Calculated volume per atom and elastic constant C13 of 20 crystals that contain tellurium are given below. Method: MACE-MPA-0. Program: MACE.

\begin{tabular}{lrr}
\hline
crystal & volume per atom (Å³) & C13 (GPa) \\
\hline
ZnCuTe2 (P4/mmm) & 22.196 & 33.1 \\
CoNiTe4 (P-3m1) & 23.422 & 28.0 \\
Hf4TeS7 (R3m) & 24.374 & 22.1 \\
Mg6TeS5 (P3m1) & 24.942 & 37.2 \\
Zn4Te2SeS (R3m) & 25.934 & 26.2 \\
AgSnTeSe (R3m) & 26.096 & 37.1 \\
MnCdTe2 (P-3m1) & 27.122 & 38.5 \\
Y2SbTe2S (P-3m1) & 27.659 & 30.2 \\
Mg4TeSe2S (I-42m) & 27.712 & 40.1 \\
NbTe4 (P4/mcc) & 29.457 & 18.7 \\
Cu3BiTe4 (I-42m) & 29.491 & 36.2 \\
Mg2ZnBeTe4 (R3m) & 30.269 & 28.6 \\
Ga2FeTe4 (P-42m) & 31.241 & 27.0 \\
Zn5PbTe5Se (P3m1) & 31.253 & 23.4 \\
MgFeTe2 (P-4m2) & 31.356 & 34.5 \\
Mg8Hg4Te7Se4S (P3m1) & 32.438 & 21.9 \\
ZnPb6Te7 (R-3m) & 33.596 & 30.9 \\
Hg3Te2S (I-4m2) & 33.600 & 32.5 \\
Cd5Te4Se (I-4m2) & 35.410 & 29.5 \\
Ca2GaCuTe4 (I-42m) & 36.368 & 27.8 \\
\hline
\end{tabular}

The data show no clear dependence of volume per atom on elastic constant C13. CoNiTe4 and Ca2GaCuTe4 have nearly the same elastic constant C13 (28.0 GPa and 27.8 GPa) but clearly different volumes per atom (23.422 Å³ and 36.368 Å³). Elastic constant C13: maximum 40.1 GPa (Mg4TeSe2S), minimum 18.7 GPa (NbTe4).